I ran LDA calculations in SIESTA for 11 films with (111) faces. The table gives their density of states near the Fermi level and maximum atomic spin moment. The geometries come from an earlier relaxation with PBEsol. That is not the method behind the values here.

```
crystal          crystal structure                     film  DOS within 0.2 eV of the Fermi level (states/eV per atom)  max. spin moment of an atom (μB)
Ni3Pt(111)              Cu3Au type                    4.2 Å                                                        1.8                             0.738
CoPt3(111)                       –  11 Å, Co at the surface                                                        1.5                             1.965
Ti2Co3Pt15(111)                  –  11 Å, Ti at the surface                                                        1.5                             1.928
Fe2Co3Pt15(111)                  –  11 Å, Fe at the surface                                                        1.4                             3.229
MnNi3(111)              Cu3Au type                    8.1 Å                                                        1.4                             3.532
Zn2Co3Pt15(111)                  –  11 Å, Zn at the surface                                                        1.4                             1.893
Co(111)                        fcc                    6.0 Å                                                        1.3                             1.654
Fe3W(111)               Cu3Au type                    6.2 Å                                                        1.3                             1.380
Ni2Ag3Pt3(111)                   –   9 Å, Pt at the surface                                                        1.3                             0.534
TiAg3(111)              Cu3Au type                    9.4 Å                                                        1.2                             1.550
FeNi3(111)              Cu3Au type                    6.0 Å                                                        1.0                             2.848
```

For maximum atomic spin moment, MnNi3(111) is at the top with 3.532 μB. Ni2Ag3Pt3(111) is at the bottom with 0.534 μB. I see no clear relation between maximum atomic spin moment and density of states near the Fermi level in this table.